Calculations with PBE in VASP give the density and volume per atom of the 10 crystals that contain nickel shown in the table. The mean atomic mass column is derived from the formula of each crystal, not calculated.

```
crystal,mean atomic mass (u),density (g/cm³),volume per atom (Å³)
Cd3Ni3Au2 (Pmmm),113,11.708,16.08
NiPtGe (Pm),109,12.510,14.44
Al4NiPtIrRu (Pmmm),82,10.102,13.46
CoNiPI (P3m1),69,5.448,20.99
NiPdSiGe (Pmc2_1),66,7.652,14.42
Ni7PdSiGe7 (Pm),66,7.856,13.92
Ni3Ge (Cu3Au type),62,9.011,11.46
VFeNiSi (I-4m2),48,6.990,11.50
Co2Ni3Si10 (C2/m),38,4.881,13.04
Fe5NiO8 (R-3m),33,5.144,10.74
```

Of all entries, CoNiPI has the largest volume per atom (20.99 Å³) and Fe5NiO8 the smallest (10.74 Å³). In general, the larger the volume per atom, the higher the mean atomic mass, although the trend is not strict. Compare CoNiPI and NiPtGe: the volume per atom is 20.99 Å³ for CoNiPI and 14.44 Å³ for NiPtGe, so CoNiPI has the larger volume per atom. Its mean atomic mass, however, is lower: 69 u against 109 u. Compare NiPtGe and NiPdSiGe. Their volumes per atom are close (14.44 Å³ and 14.42 Å³), while their mean atomic masses are not (109 u and 66 u).